# Computed values of shear modulus and entropy at 298 K for crystals that contain yttrium

This table holds calculated shear modulus and entropy at 298 K for 17 crystals that contain yttrium. I ran the calculations in Quantum ESPRESSO 7.5 at the PBEsol level.

```
crystal  structure  shear modulus (GPa)  entropy at 298 K (J/(K·mol of atoms))
YB2C2       P4/mbm                  133                                   12.0
Y2HfB6        R-3m                  191                                   14.7
YScP2O8      I-4m2                   71                                   15.1
YN       rock salt                  129                                   20.9
YRu3B2      P6/mmm                  115                                   26.1
Y3ScS4       Pm-3m                   49                                   29.5
Y2AsP       P4/mmm                   59                                   30.5
KYS2          R-3m                   30                                   31.8
LaYS2       P4/mmm                   44                                   32.0
YCu5        P6/mmm                   53                                   34.2
YGe           Cmcm                   59                                   34.8
YScSb2      P4/mmm                   38                                   37.4
YScCu2     Heusler                   34                                   41.0
YAg2        I4/mmm                   34                                   42.8
Y2ZnCu     Heusler                   35                                   43.1
YIn      CsCl type                   23                                   44.0
YInAg2     Heusler                   29                                   45.1
```

Of the crystals listed, Y2HfB6 has the highest shear modulus (191 GPa) and YIn the lowest shear modulus (23 GPa). Crystals with a higher shear modulus mostly have a lower entropy at 298 K. One deviation concerns YScSb2 and KYS2: with 38 GPa against 30 GPa, YScSb2 has the higher shear modulus, yet its entropy at 298 K, 37.4 J/(K·mol of atoms), is higher than the 31.8 J/(K·mol of atoms) of KYS2. Compared with Y3ScS4, YGe is also out of line. Its shear modulus is higher (59 GPa against 49 GPa), whereas its entropy at 298 K is higher (34.8 J/(K·mol of atoms) against 29.5 J/(K·mol of atoms)). The 3 crystals that contain boron have a mean shear modulus of 146 GPa, the others one of 49 GPa.